Lattice parameter c and volume per atom of crystals of space group Fmmm that contain silicon

We calculated lattice parameter c and volume per atom for 8 crystals of space group Fmmm that contain silicon with HSE06, using the unnamed code, and put the results in the table below. Just to be clear, the mean atomic mass comes from the formula, not from the calculations.

```
crystal,c (Å),mean atomic mass (u),volume per atom (Å³)
HfTaSi,9.093,129,17.11
ZrMoSi,9.025,72,16.15
TaNbSi,8.715,101,16.07
NbMoSi,8.582,72,15.12
HfMoSi,8.973,101,16.05
TaMoSi,8.581,102,15.11
ZrTaSi,9.143,100,17.33
TiMoSi,8.542,57,14.60
```

ZrTaSi has the largest lattice parameter c here, 9.143 Å. At the other end is TiMoSi, with 8.542 Å. In most cases, a crystal with a larger volume per atom also has a larger lattice parameter c. It doesn't hold for TaNbSi compared with HfMoSi. Its volume per atom is larger (16.07 Å³ against 16.05 Å³), yet its lattice parameter c, at 8.715 Å, is smaller than that of HfMoSi, at 8.973 Å. Take the 5 crystals that contain molybdenum: mean lattice parameter c 8.741 Å. The others: mean lattice parameter c 8.984 Å.